The calculations covered 10 sheets that contain indium. They were done in the unnamed code with r2SCAN+D4. The table records the layer spacing, band gap and mean nearest-neighbour distance for each.

| crystal | form | layer spacing (Å) | band gap (eV) | mean nearest-neighbour distance (Å) |
|---|---|---|---|---|
| InS | 2 layers | 4.5006 | 2.334 | 2.54 |
| InSe | 3 layers | 4.7493 | 1.730 | 2.67 |
| AlIn3Se4 | 4 layers | 4.8858 | 1.698 | 2.54 |
| GaInS2 | 4 layers | 8.0403 | 1.069 | 2.43 |
| Ga3InSe4 | 3 layers | 8.2107 | 1.597 | 2.47 |
| In2SeS | 4 layers | 8.2538 | 1.285 | 2.58 |
| GaInSe2 | 3 layers | 8.3466 | 1.197 | 2.56 |
| In6Te2Se3S | 2 layers | 8.7099 | 1.438 | 2.64 |
| In2TeSe | 3 layers | 8.7142 | 0.892 | 2.74 |
| GaInTe2 | parallel, Te over Te | 9.5887 | 1.429 | 2.68 |

Layer spacing and band gap tended to move in opposite directions. A larger layer spacing usually came with a smaller band gap. The tendency failed for In6Te2Se3S and GaInS2. In6Te2Se3S had a larger layer spacing (8.7099 Å against 8.0403 Å). But its band gap of 1.438 eV was larger than the 1.069 eV of GaInS2. The largest band gap belonged to InS. It came to 2.334 eV. The smallest belonged to In2TeSe, at 0.892 eV.